## Computed elastic constant C33 and bulk modulus of crystals of three elements

Using UPET 0.3.1 with PET-OMAD-S, I obtained elastic constant C33 and bulk modulus for 15 crystals of three elements. These are listed in the table.

```
crystal,structure,C33 (GPa),bulk modulus (GPa)
Ta2NbN3,P-6m2,699.9,309.0
Ti2WN3,I4/mmm,625.4,301.8
Ti3Nb2N5,R-3m,424.7,283.3
BaZrO3,I4/mcm,300.0,148.4
Ga2CS,R3m,154.6,91.2
Ge9Sn4C3,P3m1,156.1,73.4
GeSn2C,R3m,156.7,73.3
Zn2CdS3,I-4m2,94.5,69.8
GaInS2,P4/mmm,102.1,66.6
Ca4CCl4,I4/mmm,65.3,50.6
GaAlSb2,P3m1,101.2,48.7
Ba2NCl,R-3m,66.4,39.6
BaMg2Bi2,P-3m1,54.2,31.9
Al2HgTe4,P-42m,40.0,31.6
NaLiSe,P4/nmm,53.6,31.4
```

The largest value of bulk modulus in this set, 309.0 GPa, is that of Ta2NbN3. The smallest, 31.4 GPa, is that of NaLiSe. Crystals with a higher bulk modulus mostly have a higher elastic constant C33 as well.

An exception is Ga2CS: its bulk modulus (91.2 GPa) is higher than that of GeSn2C (73.3 GPa), yet its elastic constant C33 (154.6 GPa) is lower than that of GeSn2C (156.7 GPa). Averaged over the 4 crystals that contain nitrogen, the bulk modulus is 233.4 GPa, against 65.2 GPa for the remaining ones.